Static permittivity and mean nearest-neighbour distance of crystals of two elements

Here we turn to 6 crystals of two elements. Their static permittivity and mean nearest-neighbour distance, as calculated with r2SCAN in the unnamed code, are listed in the table that follows.

| crystal | structure | static relative permittivity | mean nearest-neighbour distance (Å) |
|---|---|---|---|
| CaSe | zinc blende | 6 | 2.840 |
| MgBr2 | rutile | 9 | 2.650 |
| Sc2S3 | C2/m | 19 | 2.512 |
| Lu2O3 | C2/m | 30 | 2.176 |
| HfO2 | Pbcn | 22 | 2.036 |
| SiO2 | P2_1/c | 4 | 1.608 |

Setting the mean nearest-neighbour distance beside the static permittivity, we see no recognizable trend in the values of this table. The static permittivity ranges from 4 for SiO2 up to 30 for Lu2O3.